### Isotopically pure lattice thermal conductivity at 300 K, minimum optical phonon frequency and formation energy in crystals that contain nitrogen

Calculations with r2SCAN in the unnamed code give the isotopically pure lattice thermal conductivity at 300 K, minimum optical phonon frequency and formation energy of the 9 crystals that contain nitrogen shown in the table.

```json
[
  {"crystal": "Ge3Sn3N8", "structure": "R-3m", "lattice thermal conductivity at 300 K, single isotopes (W/(m K))": 32, "min. optical phonon at Γ (cm⁻¹)": 134.09, "formation energy (eV/atom)": 0.069},
  {"crystal": "Ge5SnN8", "structure": "R-3m", "lattice thermal conductivity at 300 K, single isotopes (W/(m K))": 34, "min. optical phonon at Γ (cm⁻¹)": 127.18, "formation energy (eV/atom)": 0.026},
  {"crystal": "ScGa5N6", "structure": "P3m1", "lattice thermal conductivity at 300 K, single isotopes (W/(m K))": 103, "min. optical phonon at Γ (cm⁻¹)": 60.89, "formation energy (eV/atom)": -0.820},
  {"crystal": "Sc2AlIn2N5", "structure": "R-3m", "lattice thermal conductivity at 300 K, single isotopes (W/(m K))": 8, "min. optical phonon at Γ (cm⁻¹)": 96.35, "formation energy (eV/atom)": -1.051},
  {"crystal": "YSc2In2N5", "structure": "R-3m", "lattice thermal conductivity at 300 K, single isotopes (W/(m K))": 9, "min. optical phonon at Γ (cm⁻¹)": 82.76, "formation energy (eV/atom)": -1.207},
  {"crystal": "Sc2Al2InN5", "structure": "C2/m", "lattice thermal conductivity at 300 K, single isotopes (W/(m K))": 6, "min. optical phonon at Γ (cm⁻¹)": 132.73, "formation energy (eV/atom)": -1.310},
  {"crystal": "Al4GaN5", "structure": "I-4", "lattice thermal conductivity at 300 K, single isotopes (W/(m K))": 107, "min. optical phonon at Γ (cm⁻¹)": 255.95, "formation energy (eV/atom)": -1.418},
  {"crystal": "Y2Sc2InN5", "structure": "C2/m", "lattice thermal conductivity at 300 K, single isotopes (W/(m K))": 6, "min. optical phonon at Γ (cm⁻¹)": 98.88, "formation energy (eV/atom)": -1.603},
  {"crystal": "YSc3InN5", "structure": "Imm2", "lattice thermal conductivity at 300 K, single isotopes (W/(m K))": 9, "min. optical phonon at Γ (cm⁻¹)": 104.17, "formation energy (eV/atom)": -1.650}
]
```

Minimum optical phonon frequency and isotopically pure lattice thermal conductivity at 300 K are not clearly related in these crystals.